**Calculated volume per atom, density of states near the Fermi level and formation energy for crystals that contain aluminium**

We calculated the volume per atom, density of states near the Fermi level and formation energy of 19 crystals that contain aluminium with LDA, using CP2K 2026.2, and collect the values below.

```
crystal            volume per atom (Å³)  DOS within 0.2 eV of the Fermi level (states/eV per atom)  formation energy (eV/atom)
AlGa3Bi3P (Pmm2)                  27.55                                                       0.06                     −0.0525
Al3Ga2As2N3 (Cm)                  14.22                                                       0.17                     −0.7148
Al4GeC2 (R3m)                     13.77                                                       0.25                      0.1579
Al3Ni2 (P-3m1)                    12.96                                                       0.25                     −0.6469
Sc3AlC (Pm-3m)                    17.33                                                       0.25                     −0.6463
AlIn2Sb2N (I-4m2)                 24.78                                                       0.31                      0.0693
Al3Ag (P4/mmm)                    15.79                                                       0.33                     −0.0378
Al2NiCu4Ag (Pm)                   12.19                                                       0.34                     −0.2012
Ti3AlN4 (R-3m)                     8.86                                                       0.36                     −2.0678
AlNi (R-3m)                       11.65                                                       0.38                     −0.4455
AlInSb2N4 (P-4m2)                 15.32                                                       0.38                      0.0941
AlNi3C (Pm-3m)                    10.06                                                       0.39                     −0.2290
AlIn4Sb4As (P4mm)                 26.29                                                       0.45                      0.0814
Ti4AlInN2 (P-6m2)                 13.09                                                       0.47                     −1.4344
AlGa2P3 (P-3m1)                   16.10                                                       0.47                     −0.1643
TiAl3 (C2/m)                      15.65                                                       0.52                     −0.1746
Ti3AlC (Pm-3m)                    13.81                                                       0.57                     −0.6573
AlIn4Sb4As (R-3m)                 25.14                                                       0.58                     −0.0216
TiAl3 (P4/mmm)                    15.55                                                       0.73                     −0.1943
```

Knowing the volume per atom of a crystal here says little about its density of states near the Fermi level. Among the 5 crystals that contain titanium, the density of states near the Fermi level averages 0.53 states/eV per atom. Outside this group the average is 0.33 states/eV per atom. With volumes per atom of 15.32 Å³ and 15.55 Å³, AlInSb2N4 and TiAl3 (P4/mmm) are close in volume per atom. Their densities of states near the Fermi level differ clearly, at 0.38 states/eV per atom and 0.73 states/eV per atom. Of all entries, TiAl3 (P4/mmm) has the highest density of states near the Fermi level, 0.73 states/eV per atom, and AlGa3Bi3P the lowest, 0.06 states/eV per atom.